### Sheets that contain molybdenum and their calculated band gap and ionisation energy

For 8 sheets that contain molybdenum the table gives band gap and ionisation energy. The numbers were calculated with r2SCAN+rVV10, run in VASP. We used structures already relaxed with r2SCAN+D3(BJ) and did not relax them again.

| crystal | form | band gap (eV) | ionisation energy (eV) |
|---|---|---|---|
| WMoS4 | single layer | 1.85 | 6.055 |
| CdMoTeO6 | 2 layers | 3.41 | 8.305 |
| MoSe2 | 2 layers | 1.32 | 5.346 |
| ZrMo2O8 | single layer | 3.71 | 9.193 |
| MoSeS | single layer | 1.69 | 5.819 |
| MoS2 | single layer | 1.78 | 6.139 |
| WMo3S8 | single layer | 1.81 | 6.096 |
| Mo2SeS3 | 2 layers | 1.17 | 5.239 |

Crystals with a higher ionisation energy tend to have a larger band gap as well, though not in every case. Compare MoS2 and WMoS4. The ionisation energy of MoS2 is higher (6.139 eV against 6.055 eV), but its band gap is smaller (1.78 eV against 1.85 eV). Looking at band gap, the range runs from 1.17 eV for Mo2SeS3 up to 3.71 eV for ZrMo2O8.